This table holds the density and lattice parameter b of 9 crystals of space group Ibam, calculated with MACE-MPA-0+D3(BJ) in MACE.

| crystal | density (g/cm³) | b (Å) |
|---|---|---|
| BeCl2 | 1.958 | 9.62 |
| K2MnS2 | 2.447 | 12.54 |
| Mg7SiN6 | 3.012 | 10.15 |
| BeBr2 | 3.482 | 10.70 |
| SnS2 | 3.569 | 8.63 |
| SiSe2 | 3.607 | 9.50 |
| CuSiO3 | 4.029 | 10.05 |
| GeSe2 | 4.396 | 9.39 |
| BeI2 | 4.525 | 11.03 |

In this set, knowing the lattice parameter b of a crystal tells me little about its density. BeCl2 and SiSe2 have nearly the same lattice parameter b (9.62 Å and 9.50 Å) but clearly different densities: 1.958 g/cm³ and 3.607 g/cm³.